Calculated formation energy and elastic constant C44 of crystals of space group R-3

This table contains calculated formation energy and elastic constant C44 for 16 crystals of space group R-3. Method: PET-OMat-S. Program: UPET.

```
crystal     formation energy (eV/atom)  C44 (GPa)
CdCoC2S6                        0.0949      12.22
ZnCdC2S6                        0.0380      10.75
Co6Ir                           0.0276      78.84
Cu5AgSn6                       -0.0019      29.54
La3Co2                         -0.0761      10.80
TaAl10Co                       -0.1344      58.81
TlMo6Te8                       -0.2441      21.91
VCr3Te6                        -0.2645      40.91
Li2BiSbS6                      -0.2663      10.20
NdMo6Te8                       -0.4000      33.68
MgSnSe3                        -0.6328      16.31
Mg3FeS8                        -0.7453      49.41
Na6InAuS4                      -0.7759       6.20
Li3SbSe3                       -0.8677      20.75
Zr3Hf3C2N2                     -1.0969     102.33
ZrV6N7                         -1.1240      18.43
```

Across the table, the formation energy ranges from -1.1240 eV/atom for ZrV6N7 to 0.0949 eV/atom for CdCoC2S6. Between elastic constant C44 and formation energy there is no evident correlation here. Splitting the table into the 4 crystals that contain cobalt and the rest gives a mean formation energy of -0.0220 eV/atom for the first group and -0.5318 eV/atom for the second.